This page gives calculated density of states near the Fermi level and surface energy for 12 films that contain germanium. The calculations were done in GPAW at the PBE level.

```
crystal	crystal structure	film	DOS within 0.2 eV of the Fermi level (states/eV per atom)	surface energy (J/m²)
AlGeAsSe(110)	P4/mmm	10.9 Å	0.215	0.21
CaYAgGe(100)	C2/m	5.5 Å	0.639	0.60
Si2Ge3Pb(11-20)	P3m1	4.1 Å	0.498	0.66
Ca2GeSn(010)	Amm2	4.7 Å	1.066	0.83
CoNiSiGe(001)	P2_1	13.8 Å	0.497	0.95
MnGaGe(001)	P4/nmm	17.6 Å	0.501	1.06
Si3Ge2C(100)	Imm2	5.5 Å	0.400	1.06
Ti2SiGe(110)	P2/m	9.1 Å	0.769	1.21
Ni2SiGe(001)	P2_1/m	17.3 Å	0.365	1.35
FeGe(10-10)	P6/mmm	14.3 Å	0.676	1.44
NiRuSiGe(001)	P2_1/m	6.5 Å	0.454	1.49
W3Si4Ge2(010)	C2/m	4.6 Å	0.762	1.95
```

The density of states near the Fermi level and the surface energy show no obvious trend against each other in this set. W3Si4Ge2(010) comes out with the highest surface energy, at 1.95 J/m², while AlGeAsSe(110) has the lowest surface energy, at 0.21 J/m². Crystals that contain silicon (7 of them) have a mean surface energy of 1.24 J/m², compared with 0.83 J/m² for the others. With a density of states near the Fermi level of 0.769 states/eV per atom for Ti2SiGe(110) and 0.762 states/eV per atom for W3Si4Ge2(010), the two are almost equal there, yet the surface energy is 1.21 J/m² against 1.95 J/m².